Using revPBE+D3(BJ) as implemented in Quantum ESPRESSO 7.5, the effective hole mass, band gap and effective electron mass were computed for 8 crystals of three elements. The table summarizes these values. The atomic positions and cell shapes were optimized in advance with another method, PBE+D3(BJ).

```
crystal  structure  hole mass (mₑ)  band gap (eV)  electron mass (mₑ)
B4PN3        P-6m2            0.07          0.319                0.07
Al4PN3       P-6m2            0.13          0.352                0.09
In4Se3S       P3m1            0.16          0.455                0.09
Al4Se3S       P3m1            0.48          1.289                0.69
HgPbSe2        R3m            0.48          0.642                0.94
HgPbS2         R3m            0.49          0.476                0.23
BiSBr         Pnma            0.91          1.955                0.39
MgGeO2        P4mm            1.20          1.574                0.71
```

Crystals with a larger effective hole mass tend to have a larger band gap as well, although the relation is not strict. A case that does not fit is that of HgPbS2 and Al4Se3S. The effective hole mass is 0.49 mₑ for HgPbS2 and 0.48 mₑ for Al4Se3S, and the band gap is 0.476 eV and 1.289 eV, so the crystal with the larger effective hole mass here has the smaller band gap. In this set, BiSBr stands at the top in band gap, with 1.955 eV, and B4PN3 at the bottom, with 0.319 eV.